**Crystals of space group Fmm2 that contain nitrogen compared by lattice parameter a and lattice parameter b**

The table below lists the lattice parameter a and lattice parameter b of 6 crystals of space group Fmm2 that contain nitrogen, calculated with PBEsol in GPAW 26.7.0.

\begin{tabular}{lrr}
\hline
crystal & a (Å) & b (Å) \\
\hline
Rb2Ti2Ag2PN3 & 7.6447 & 7.711 \\
Rb2Ti2Au2PN3 & 6.5165 & 8.796 \\
Na4P3C4N & 8.3264 & 10.541 \\
Rb2Ti2Cu2PN3 & 7.3316 & 7.345 \\
Na4PC4N3 & 7.6711 & 10.929 \\
TaNb7N8 & 5.8584 & 11.415 \\
\hline
\end{tabular}

The largest lattice parameter b in the set belongs to TaNb7N8 (11.415 Å), and the smallest belongs to Rb2Ti2Cu2PN3 (7.345 Å). Across these crystals, knowing the lattice parameter b says little about the lattice parameter a. The 3 crystals that contain titanium have a mean lattice parameter b of 7.951 Å, while the remaining ones average 10.962 Å. Replacing one element by the next one down its group raises the lattice parameter b at every step: Rb2Ti2Cu2PN3 7.345 Å, Rb2Ti2Ag2PN3 7.711 Å, Rb2Ti2Au2PN3 8.796 Å.